Films with (100) faces: surface energy, work function and mean nearest-neighbour distance

The following table gives surface energy, work function and mean nearest-neighbour distance for 11 films with (100) faces, as calculated by the unnamed code at the r2SCAN level.

```
crystal        crystal structure    film  surface energy (J/m²)  work function (eV)  mean nearest-neighbour distance (Å)
BaAl4(100)                I4/mmm  11.3 Å                    0.8                3.47                                2.852
LaGeSn(100)                I-4m2   4.3 Å                    0.7                3.51                                2.829
Y2AlSi2(100)                Immm   6.1 Å                    1.5                3.66                                2.682
Zr2Sb(100)                I4/mmm   8.2 Å                    1.6                3.70                                2.937
ZrAl3(100)                I4/mmm   4.0 Å                    1.8                3.94                                2.708
Sr2Cu3O5(100)               Cmmm   3.9 Å                    1.1                4.27                                1.985
TiAl3(100)                I4/mmm   5.8 Å                    1.9                4.49                                2.741
SiC(100)                    C2/m   5.0 Å                    1.9                4.51                                1.687
NiPdSi2(100)              Pmn2_1   8.5 Å                    1.7                4.77                                2.293
WP2(100)                    C2/m  11.1 Å                    1.6                4.77                                2.411
TlCu2Se2(100)             I4/mmm   3.8 Å                    0.3                5.15                                2.481
```

Among the crystals listed, work function is largest for TlCu2Se2(100) and smallest for BaAl4(100), with 5.15 eV and 3.47 eV respectively. Work function and mean nearest-neighbour distance tend to move in opposite directions across the table. The tendency does not hold for TlCu2Se2(100) compared with Sr2Cu3O5(100). Although TlCu2Se2(100) has the larger work function (5.15 eV, against 4.27 eV for Sr2Cu3O5(100)), its mean nearest-neighbour distance of 2.481 Å is larger than the 1.985 Å of Sr2Cu3O5(100). Work function is almost equal for TiAl3(100) (4.49 eV) and SiC(100) (4.51 eV), whereas mean nearest-neighbour distance is 2.741 Å and 1.687 Å respectively.